Calculated elastic constant C33, Poisson's ratio, mean nearest-neighbour distance and elastic constant C44 of crystals of space group R-3m

The table below lists the elastic constant C33, Poisson's ratio, mean nearest-neighbour distance and elastic constant C44 of 16 crystals of space group R-3m, all calculated with r2SCAN+rVV10 in the unnamed code.

```
crystal      C33 (GPa)  Poisson's ratio  mean nearest-neighbour distance (Å)  C44 (GPa)
Ge2SeS          114.90           0.1945                                2.723         72
PbAs2Te2Se2      40.28           0.2361                                2.854         22
Bi2Te2Se         33.20           0.2444                                3.053         18
As2Te2Se         36.15           0.2317                                2.803         16
Sc2Te2Se         44.73           0.2207                                2.826         15
BaPbO2          168.67           0.3475                                2.296         11
InAgO2          336.42           0.3942                                2.100          8
CdCl2            24.32           0.2885                                2.637          7
NiCl2            30.46           0.2591                                2.389          7
CoCl2            29.61           0.2813                                2.428          7
ZnCl2            28.19           0.2856                                2.454          7
MnCl2            26.10           0.2752                                2.528          6
CdPbI4           21.58           0.2995                                3.118          6
Cu3AgO2         113.19           0.4520                                1.885          4
AgAu3O2         109.33           0.4628                                2.056          3
BaHgO2          147.04           0.4234                                2.140          2
```

AgAu3O2 stands out with the highest Poisson's ratio in the table (0.4628), and Ge2SeS has the lowest Poisson's ratio (0.1945). As a rule, though not without exceptions, a crystal with a higher elastic constant C44 in this table has a lower Poisson's ratio. Not every crystal fits, though. InAgO2 has an elastic constant C44 of 8 GPa against 6 GPa for MnCl2, but its Poisson's ratio, at 0.3942, is higher than the 0.2752 of MnCl2. The same happens with BaPbO2 and NiCl2. Although BaPbO2 has the higher elastic constant C44 of the two (11 GPa versus 7 GPa), its Poisson's ratio is higher, with 0.3475 for BaPbO2 against 0.2591 for NiCl2. Of all the crystals, 3 contain silver. Their mean Poisson's ratio is 0.4363, against 0.2760 for the remaining ones.